# Computed values of shear modulus, formation energy, density and band gap for crystals that contain oxygen

Using vdW-DF-cx in SIESTA, the shear modulus, formation energy, density and band gap were calculated for 11 crystals that contain oxygen, and these values make up the table below.

\begin{tabular}{lrrrrr}
\hline
crystal & structure & shear modulus (GPa) & formation energy (eV/atom) & density (g/cm³) & band gap (eV) \\
\hline
BaSrHfTiO6 & F-43m & 113 & -3.66 & 6.9 & 2.474 \\
HfTiO4 & I4\_1md & 98 & -3.47 & 7.0 & 2.348 \\
Li2TaSbO6 & R3 & 98 & -2.25 & 6.4 & 2.633 \\
KLaSn2O6 & P4/mmm & 84 & -2.36 & 6.1 & 0.866 \\
InWO4 & Cmmm & 70 & -1.90 & 8.2 & 0.000 \\
Ca3PbO & Pm-3m & 50 & -1.77 & 5.1 & 0.000 \\
LaAuO3 & cubic perovskite & 38 & -1.57 & 9.0 & 0.000 \\
Li2BiSbO6 & R3 & 34 & -1.45 & 6.0 & 1.230 \\
GePbO2 & P4mm & 22 & -1.25 & 7.9 & 0.887 \\
Ba2CuO2F & R-3m & 13 & -2.54 & 5.0 & 2.302 \\
Pb4Bi2O & I4/mmm & 11 & -0.27 & 10.2 & 0.000 \\
\hline
\end{tabular}

There is a tendency in the table for a higher formation energy to go together with a lower shear modulus, even if not every crystal fits it. One exception can be seen when comparing Ca3PbO with Ba2CuO2F. Although Ca3PbO has the higher formation energy (-1.77 eV/atom against -2.54 eV/atom), its shear modulus of 50 GPa is higher than that of Ba2CuO2F, which is 13 GPa.